For each of 11 crystals of space group I4_1/amd, the table shows the minimum direct gap, mean nearest-neighbour distance and density. These figures were computed with HSE06, using VASP.

\begin{tabular}{lrrr}
\hline
crystal & minimum direct gap (eV) & mean nearest-neighbour distance (Å) & density (g/cm³) \\
\hline
ZrSiS4 & 2.71 & 2.20 & 3.26 \\
CaHfN2 & 1.08 & 2.21 & 8.00 \\
SiO2 & 9.26 & 1.75 & 3.91 \\
ScVO4 & 4.23 & 1.77 & 3.77 \\
SrCu2O2 & 3.27 & 1.97 & 5.51 \\
CaCu2O2 & 2.85 & 1.94 & 4.95 \\
HfSiO4 & 7.64 & 1.70 & 7.02 \\
HfSiS4 & 2.92 & 2.20 & 4.49 \\
TiO2 & 4.03 & 1.93 & 3.90 \\
YVO4 & 4.56 & 1.80 & 4.26 \\
HfSiSe4 & 1.85 & 2.34 & 5.95 \\
\hline
\end{tabular}

Where the mean nearest-neighbour distance is larger, the minimum direct gap is mostly smaller. SiO2 and HfSiO4 go against this. Although SiO2 has the larger mean nearest-neighbour distance of the two (1.75 Å and 1.70 Å), its minimum direct gap of 9.26 eV is larger than the 7.64 eV of HfSiO4. At one end of the minimum direct gap column stands SiO2 with 9.26 eV. At the other end stands CaHfN2 with 1.08 eV. With 1.75 Å and 1.77 Å, SiO2 and ScVO4 have almost equal mean nearest-neighbour distances. Their minimum direct gaps, 9.26 eV and 4.23 eV, are clearly apart. Crystals that contain oxygen, 7 in all, average 5.12 eV in minimum direct gap, against 2.14 eV for the rest.